Mean nearest-neighbour distance, electron affinity, ionisation energy and minimum direct gap results for films that contain selenium

Calculations with PBE in VASP were carried out for 16 films that contain selenium. The table lists the resulting mean nearest-neighbour distance, electron affinity, ionisation energy and minimum direct gap.

```
crystal          crystal structure                     film  mean nearest-neighbour distance (Å)  electron affinity (eV)  ionisation energy (eV)  minimum direct gap (eV)
Zn5SeS4(11-20)                 R3m                    3.9 Å                               2.2824                   3.329                   6.064                     2.73
Hf3Se2O4(001)                    –   8 Å, Se at the surface                               2.1552                   4.718                   5.728                     1.23
Mg4TeSe3(11-20)                R3m                   10.8 Å                               2.5770                   3.503                   5.666                     2.16
Zn4HgTeSe4(100)               Imm2                    6.3 Å                               2.4950                   4.144                   5.370                     1.23
LiSbSe2(010)                    Cm                    8.6 Å                               2.5874                   4.517                   4.948                     0.43
Mg4Te3Se(010)                   Cm                   11.3 Å                               2.6748                   3.378                   5.843                     2.46
CsRbAu2Se2(010)                  –  11 Å, Rb at the surface                               2.8161                   2.501                   4.034                     1.53
MgSe(110)                rock salt                    7.8 Å                               2.5839                   3.842                   5.140                     1.30
AlAgSeS(010)                    Cc                    8.3 Å                               2.3691                   3.964                   5.733                     1.90
Cd3Se2S(110)                Cmc2_1                    4.2 Å                               2.5490                   3.799                   5.994                     2.21
LaSeBr(010)                   Pnma                    6.8 Å                               2.9326                   4.185                   5.874                     1.76
HgSe(110)              zinc blende                    6.7 Å                               2.6567                   4.691                   5.347                     0.66
AgSbTeSe(11-20)               P3m1                    8.5 Å                               2.7099                   4.205                   5.062                     0.92
InCuSeS(11-20)                P3m1                    8.0 Å                               2.3917                   4.650                   4.909                     0.26
PtSnSe4(110)                  Imma                    5.4 Å                               2.5028                   5.141                   5.287                     0.23
Hg5Te3Se2(100)                Imm2                    9.2 Å                               2.7024                   4.497                   5.141                     0.64
```

Crystals with a higher ionisation energy generally had a larger minimum direct gap as well. The trend did not hold for PtSnSe4(110) compared with CsRbAu2Se2(010). Although PtSnSe4(110) had the higher ionisation energy (5.287 eV versus 4.034 eV), its minimum direct gap (0.23 eV) was smaller than that of CsRbAu2Se2(010) (1.53 eV). The upper end of the ionisation energy range was 6.064 eV, for Zn5SeS4(11-20). The lower end was 4.034 eV, for CsRbAu2Se2(010).